### Volume per atom and band gap of crystals of space group R32

The table below lists volume per atom and band gap for 11 crystals of space group R32. These are calculated values, obtained with r2SCAN using the unnamed plane-wave code.

```
crystal      volume per atom (Å³)  band gap (eV)
LaIn2BiO6                  13.976          2.326
LaYGa2O6                   11.400          4.632
GaInS3                     20.212          0.896
SrZrAl2O6                  10.216          4.020
YAl2BiO6                   10.435          3.168
BaSr2Pt3Sb3                28.034          0.000
IrRu5                      13.608          0.000
BaSc2ZrO6                  13.211          3.626
YScO3                      13.072          4.941
Sr3YSi8                    22.597          0.000
In4Se3S3                   24.038          0.238
```

In most cases, a crystal whose volume per atom is larger has a band gap that is smaller. GaInS3 goes against this. Its volume per atom is larger than that of IrRu5 (20.212 Å³ against 13.608 Å³), yet its band gap is larger (0.896 eV against 0.000 eV). The 6 crystals that contain oxygen have a mean volume per atom of 12.052 Å³, while the rest average 21.698 Å³.